# Calculated work function, surface energy and mean nearest-neighbour distance of films that contain copper

For 7 films that contain copper, the work function, surface energy and mean nearest-neighbour distance come from calculations with PBEsol in GPAW. The table collects them.

```
crystal          crystal structure    film  work function (eV)  surface energy (J/m²)  mean nearest-neighbour distance (Å)
ZnCu6(100)                    C2/m  10.3 Å               4.564                   1.83                               2.4944
Al2GaCu2(11-20)               P3m1   4.1 Å               4.516                   1.07                               2.4864
ZnCuSe2(11-20)                 R3m   5.8 Å               5.662                   0.55                               2.3404
CuSbS2(100)                 Pmn2_1   3.9 Å               4.429                   0.20                               2.3447
LaCu2Ge2(100)               I4/mmm   6.3 Å               3.997                   1.49                               2.5550
Al3InCu2(110)                 Fmm2   4.3 Å               4.517                   1.12                               2.5134
AlCu(11-20)                   R-3m   4.1 Å               4.582                   1.47                               2.5481
```

At the top of the range in surface energy is ZnCu6(100), with 1.83 J/m². At the bottom is CuSbS2(100), with 0.20 J/m². In general, a higher surface energy goes with a larger mean nearest-neighbour distance. ZnCu6(100) and AlCu(11-20) break the tendency. With 1.83 J/m², ZnCu6(100) has a higher surface energy than AlCu(11-20), which has 1.47 J/m². Yet the mean nearest-neighbour distance of ZnCu6(100), 2.4944 Å, is smaller than that of AlCu(11-20), 2.5481 Å.